Overview of mean nearest-neighbour distance and lattice parameter b in crystals of space group P2/m that contain tellurium

This table collects calculated mean nearest-neighbour distance and lattice parameter b for 11 crystals of space group P2/m that contain tellurium, obtained with PBEsol in Quantum ESPRESSO 7.5.

<table>
<tr><th>crystal</th><th>mean nearest-neighbour distance (Å)</th><th>b (Å)</th></tr>
<tr><td>K12TeSeC2</td><td>3.0337</td><td>5.3771</td></tr>
<tr><td>Pb6TeSe2S3</td><td>3.0095</td><td>4.2892</td></tr>
<tr><td>CaY2Te2Se2</td><td>2.8820</td><td>4.2374</td></tr>
<tr><td>CaYScTe2Se2</td><td>2.7869</td><td>4.1583</td></tr>
<tr><td>PtSnTe4</td><td>2.7790</td><td>4.0531</td></tr>
<tr><td>MnCr3Te4</td><td>2.7722</td><td>4.0742</td></tr>
<tr><td>CaSc2Te2Se2</td><td>2.7483</td><td>4.0424</td></tr>
<tr><td>ZrNbTe2Se2</td><td>2.6836</td><td>3.6088</td></tr>
<tr><td>ZrTaTe2Se2</td><td>2.6786</td><td>3.6113</td></tr>
<tr><td>NiPdTe4</td><td>2.6042</td><td>3.9357</td></tr>
<tr><td>WMoTeO9</td><td>1.8959</td><td>3.7985</td></tr>
</table>

In this table, lattice parameter b and mean nearest-neighbour distance tend to rise together. NiPdTe4 has a larger lattice parameter b than ZrNbTe2Se2 (3.9357 Å against 3.6088 Å), yet its mean nearest-neighbour distance is smaller: 2.6042 Å against 2.6836 Å. The lattice parameter b ranges from 3.6088 Å for ZrNbTe2Se2 to 5.3771 Å for K12TeSeC2.